# Densities of states near the Fermi level for crystals of space group P3m1

I ran r2SCAN+rVV10 calculations in VASP for 9 crystals of space group P3m1, and the table gives the resulting densities of states near the Fermi level. These values refer to structures relaxed beforehand with rev-vdW-DF2. The mean atomic mass requires no calculation beyond the formula itself.

| crystal | DOS within 0.2 eV of the Fermi level (states/eV per atom) | mean atomic mass (u) |
|---|---|---|
| Si3GePb2C4 | 0.146 | 61.93 |
| Ge2PbC3 | 0.171 | 64.75 |
| PtMoSnS6 | 0.166 | 66.90 |
| WSnS4 | 0.215 | 71.80 |
| GeSn4C3 | 0.215 | 72.94 |
| ZrWSeS3 | 0.267 | 75.04 |
| MoSnTe2S2 | 0.543 | 89.00 |
| WPbSe2S2 | 0.551 | 102.18 |
| AuGe2SbTe5 | 0.549 | 122.44 |

The highest density of states near the Fermi level in the table belongs to WPbSe2S2 (0.551 states/eV per atom), and the lowest to Si3GePb2C4 (0.146 states/eV per atom). Crystals with a higher mean atomic mass tend to have a higher density of states near the Fermi level as well, although the trend is not strict. Compare PtMoSnS6 with Ge2PbC3. The mean atomic mass is 66.90 u for PtMoSnS6 and 64.75 u for Ge2PbC3, so it is higher for PtMoSnS6, yet the density of states near the Fermi level of PtMoSnS6, 0.166 states/eV per atom, is lower than the 0.171 states/eV per atom of Ge2PbC3. Of the crystals listed, 3 contain carbon. Their mean density of states near the Fermi level is 0.177 states/eV per atom, while the others have a mean of 0.382 states/eV per atom.